## Calculated effective electron mass, effective hole mass and band gap for crystals of space group Pm that contain nitrogen

For 10 crystals of space group Pm that contain nitrogen, the effective electron mass, effective hole mass and band gap were calculated with mBJ. The calculations were done in VASP 6.6.1. The table shows the results. These calculations start from structures that had already been relaxed with r2SCAN. The mean atomic mass column was not calculated. It comes from the formula of each crystal.

```
crystal,electron mass (mₑ),hole mass (mₑ),mean atomic mass (u),band gap (eV)
Sc3Al3B2N8,0.49,1.44,22,3.009
AlIn3N4,0.17,0.49,53,1.380
AlGa3PN3,0.22,0.49,39,0.838
Al4PN3,0.30,0.44,23,1.504
ScAl3Ga4N8,0.31,0.85,32,3.818
YSc4In3N8,0.60,0.79,45,1.897
Al3GaPN3,0.28,0.46,28,1.373
YSc3Al2N6,0.55,0.73,30,1.878
Sc2Al3B3N8,1.72,1.45,20,3.132
Sc4AlIn3N8,0.61,0.58,41,2.104
```

The table spans values of the effective electron mass from 0.17 mₑ to 1.72 mₑ. The top value is found for Sc2Al3B3N8. The bottom value is found for AlIn3N4. Most crystals with a larger band gap also show a larger effective electron mass. This does not have to hold for every pair. Comparing ScAl3Ga4N8 and YSc4In3N8 shows an exception. The band gap is larger for ScAl3Ga4N8 (3.818 eV) than for YSc4In3N8 (1.897 eV). The effective electron mass, however, is smaller for ScAl3Ga4N8 (0.31 mₑ) than for YSc4In3N8 (0.60 mₑ). The mean effective electron mass differs between two groups. It is 0.71 mₑ for the 6 crystals that contain scandium. It is 0.24 mₑ for the others.